The densities of states near the Fermi level shown for the following 17 crystals that contain palladium were obtained by calculation, with PBE as the method and SIESTA 5.4.2 as the code. The structures used here come from an earlier relaxation with LDA. The mean atomic mass is not a result of the calculations. It follows directly from the formula.

```
crystal,structure,DOS within 0.2 eV of the Fermi level (states/eV per atom),mean atomic mass (u)
Mn2CoPd,Pmmm,1.47,69
V3Pd,Pm-3n,1.46,65
Fe3CoNiPd,P4mm,0.95,65
Co5NiPd2,P3m1,0.93,71
Fe2NiPdPt2,Cm,0.86,111
Fe3NiPdPt,P3m1,0.57,88
Al2PdSn2,P-3m1,0.41,80
LaGa3Pd,I-4m2,0.40,91
Tl2PdSi2,P-3m1,0.33,114
Al2PdGe2,P-3m1,0.32,61
CoNiPd2Ge4,Pm,0.31,78
InAgAuPd,F-43m,0.31,132
Al2PdSi2,P-3m1,0.30,43
NiPdSiGe,Pmn2_1,0.26,66
Al3NiPd,P3m1,0.24,49
PdPtSi2,Pmn2_1,0.23,89
Li2AgPd,Heusler,0.22,57
```

The density of states near the Fermi level is highest for Mn2CoPd and lowest for Li2AgPd, with values of 1.47 states/eV per atom and 0.22 states/eV per atom. Across these entries, the density of states near the Fermi level and the mean atomic mass vary without an evident pattern between them.

Calculations of this kind do not show whether all of these crystals can be made, and some of them exist only on paper.